### Crystals that contain arsenic: volumes per atom

Calculations with GFN1-xTB in tblite gave the volumes per atom of 20 crystals that contain arsenic. The table shows the results. The column for mean atomic mass does not come from the calculations. It is taken from the formula.

| crystal | mean atomic mass (u) | volume per atom (Å³) |
|---|---|---|
| AlGa3As3N (Pm) | 59 | 20.2 |
| In5SbAs2P2 (Imm2) | 91 | 28.5 |
| AlGa3AsP3 (Cm) | 50 | 22.4 |
| Al3Ga2As2P3 (Imm2) | 46 | 22.0 |
| AlInAsP (Pmn2_1) | 62 | 23.5 |
| GaAs (Pa-3) | 72 | 22.1 |
| In2AsP (Pmc2_1) | 84 | 27.2 |
| Al4BiAs3 (P3m1) | 68 | 25.2 |
| B2AsP (Pm) | 32 | 12.5 |
| In6SbAs2P3 (P3m1) | 88 | 28.2 |
| In4AsP3 (Pm) | 78 | 26.9 |
| Ga4As2PN (Cm) | 59 | 20.5 |
| Al3Ga3As2P4 (Pmm2) | 47 | 22.1 |
| GaB5AsN5 (P3m1) | 22 | 9.5 |
| Ga4SbAs3 (I-42m) | 78 | 25.3 |
| Al5Ga2As5P2 (R3m) | 51 | 22.1 |
| Al3GaAs3P (Pm) | 51 | 22.0 |
| Al3In4As4P3 (R3m) | 67 | 24.4 |
| Al4InAs4N (R3m) | 54 | 20.6 |
| B3AsP2 (P3m1) | 28 | 12.3 |

The volume per atom and the mean atomic mass tend to rise together. A larger volume per atom usually goes with a higher mean atomic mass. Al3Ga3As2P4 and AlGa3As3N go against this trend. Al3Ga3As2P4 has the larger volume per atom of the two, 22.1 Å³ against 20.2 Å³. Yet its mean atomic mass is lower: 47 u against 59 u. AlGa3AsP3 and Ga4As2PN also break the trend. AlGa3AsP3 has the larger volume per atom, 22.4 Å³ compared with 20.5 Å³. But its mean atomic mass, 50 u, is lower than the 59 u of Ga4As2PN. Among these crystals, 3 contain boron. Their mean volume per atom is 11.4 Å³. For the rest it is 23.7 Å³.